### Computed maximum atomic spin moment and gap between filled and empty levels, sulfur-doped crystals

We calculate the maximum atomic spin moment and gap between filled and empty levels of 6 sulfur-doped crystals with mBJ, using VASP 6.6.1, and collect the results in the table below. A relaxation with PBEsol provides the crystal structures for these calculations.

| crystal | crystal structure | defect | max. spin moment of an atom (μB) | gap between filled and empty levels (eV) |
|---|---|---|---|---|
| Ba2PCl | R-3m | S-doped, cell of 28 atoms | 0.075 | 0.0 |
| CaF2 | fluorite | S-doped, cell of 24 atoms | 0.700 | 0.0 |
| PbF2 | fluorite | S-doped, cell of 24 atoms | 0.473 | 0.0 |
| Si3N4 | P6_3/m | S-doped, cell of 42 atoms | 0.027 | 1.2 |
| Si2N2O | Cmc2_1 | S-doped, cell of 30 atoms | 0.282 | 3.0 |
| MgF2 | Pa-3 | S-doped, cell of 24 atoms | 0.714 | 5.5 |

Sorting by maximum atomic spin moment does not bring the gap between filled and empty levels values into any clear order.